None of the values in this table are measured. The band gaps of these 14 crystals that contain indium come from PBE calculations carried out in Quantum ESPRESSO 7.5. The structures used here had already been relaxed with another method, PBEsol. Unlike the other columns, the mean atomic mass needs no calculation, since the formula alone fixes it.

| crystal | structure | band gap (eV) | mean atomic mass (u) |
|---|---|---|---|
| LaIn5Ir | P4/mmm | 0.00 | 129.3 |
| In3SbAs2 | P3m1 | 0.00 | 102.7 |
| Al2In2Sb3As | Cmm2 | 0.28 | 90.5 |
| InAlSb2 | I-42d | 0.58 | 96.3 |
| AlIn4N5 | R-3m | 0.64 | 55.6 |
| Ga5InAs3P3 | Pm | 0.66 | 65.1 |
| Y2ScInN4 | R3m | 0.85 | 49.2 |
| Al7InP8 | R3m | 1.04 | 34.5 |
| In2CdO4 | spinel | 1.07 | 58.0 |
| YScInN3 | Imm2 | 1.20 | 48.5 |
| Sc3AlIn2N6 | Cm | 1.37 | 39.6 |
| ScInN2 | C2/m | 1.49 | 46.9 |
| LaInO3 | P3m1 | 1.59 | 60.3 |
| AlInO3 | R3c | 2.51 | 38.0 |

The mean band gap is 1.72 eV for the 3 crystals that contain oxygen and 0.74 eV for all the others. In most cases, going to a crystal with a larger band gap brings a lower mean atomic mass. The tendency does not hold everywhere. Take LaInO3 and Al7InP8: LaInO3 has the larger band gap, 1.59 eV against 1.04 eV, but its mean atomic mass of 60.3 u is higher than the 34.5 u of Al7InP8.

As a rule, band gaps from PBE are smaller than those found by measurement.